Summary of effective hole mass, formation energy and band gap across crystals of three elements

The table lists effective hole mass, formation energy and band gap for 11 crystals of three elements, calculated with PBEsol in VASP.

```json
[
  {"crystal": "PaYO4", "structure": "I4_1/amd", "hole mass (mₑ)": 1.10, "formation energy (eV/atom)": -3.861, "band gap (eV)": 3.0},
  {"crystal": "Sc2Si2O7", "structure": "Fd-3m", "hole mass (mₑ)": 1.37, "formation energy (eV/atom)": -3.260, "band gap (eV)": 3.8},
  {"crystal": "SrSeO3", "structure": "P2_1/m", "hole mass (mₑ)": 1.87, "formation energy (eV/atom)": -1.988, "band gap (eV)": 3.6},
  {"crystal": "CsKCl2", "structure": "Cmcm", "hole mass (mₑ)": 2.22, "formation energy (eV/atom)": -1.952, "band gap (eV)": 4.6},
  {"crystal": "ScNiAs", "structure": "half-Heusler", "hole mass (mₑ)": 0.31, "formation energy (eV/atom)": -1.034, "band gap (eV)": 0.5},
  {"crystal": "NaIrS2", "structure": "P-3m1", "hole mass (mₑ)": 0.88, "formation energy (eV/atom)": -0.740, "band gap (eV)": 1.0},
  {"crystal": "HfCu2Se3", "structure": "C2/m", "hole mass (mₑ)": 0.37, "formation energy (eV/atom)": -0.739, "band gap (eV)": 0.4},
  {"crystal": "Zn4CdSe5", "structure": "I-4m2", "hole mass (mₑ)": 0.20, "formation energy (eV/atom)": -0.636, "band gap (eV)": 1.0},
  {"crystal": "AlGa2N3", "structure": "Immm", "hole mass (mₑ)": 0.58, "formation energy (eV/atom)": -0.574, "band gap (eV)": 1.3},
  {"crystal": "Al8As7P", "structure": "Pmm2", "hole mass (mₑ)": 0.24, "formation energy (eV/atom)": -0.448, "band gap (eV)": 1.3},
  {"crystal": "Al6GaSb7", "structure": "I-4m2", "hole mass (mₑ)": 0.15, "formation energy (eV/atom)": -0.109, "band gap (eV)": 0.9}
]
```

The effective hole mass is largest for CsKCl2 and smallest for Al6GaSb7, at 2.22 mₑ and 0.15 mₑ. Crystals with a larger effective hole mass mostly have a lower formation energy. Not every pair follows this. For CsKCl2 the effective hole mass is 2.22 mₑ, for PaYO4 it is 1.10 mₑ, yet the formation energy of CsKCl2, at -1.952 eV/atom, is higher than the -3.861 eV/atom of PaYO4. Likewise, AlGa2N3 has a larger effective hole mass than ScNiAs (0.58 mₑ against 0.31 mₑ) while its formation energy (-0.574 eV/atom) is higher than that of ScNiAs (-1.034 eV/atom). Averaged over the 3 crystals that contain oxygen, the effective hole mass is 1.45 mₑ, against 0.62 mₑ for the remaining ones.